Below are 10 films that contain nickel. Their work function and surface energy come from calculations with PBE in VASP 6.6.1.

| crystal | crystal structure | film | work function (eV) | surface energy (J/m²) |
|---|---|---|---|---|
| NiRuSi2(010) | Pmn2_1 | 10.9 Å | 4.62 | 2.664 |
| Al3Ni2(0001) | P-3m1 | 4.9 Å | 4.43 | 1.626 |
| NiPdPt2(110) | Pmmm | 4.5 Å | 5.35 | 1.517 |
| NiPdGe(100) | P4/nmm | 3.6 Å | 4.72 | 1.373 |
| Al3NiCu(11-20) | P3m1 | 4.1 Å | 4.62 | 1.364 |
| MgNi2AgGe2(100) | Pmn2_1 | 6.1 Å | 4.27 | 1.059 |
| Ni3Te2(010) | P2_1/m | 5.7 Å | 4.60 | 0.713 |
| NiS(10-10) | NiAs type | 9.0 Å | 5.37 | 0.445 |
| NiTe2(10-10) | CdI2 type | 10.0 Å | 4.71 | 0.396 |
| NiBi2(001) | C2/m | 5.5 Å | 3.98 | 0.253 |

For these crystals, the surface energy does not follow the work function in any clear way. The highest surface energy belongs to NiRuSi2(010), with 2.664 J/m². The lowest surface energy belongs to NiBi2(001), with 0.253 J/m².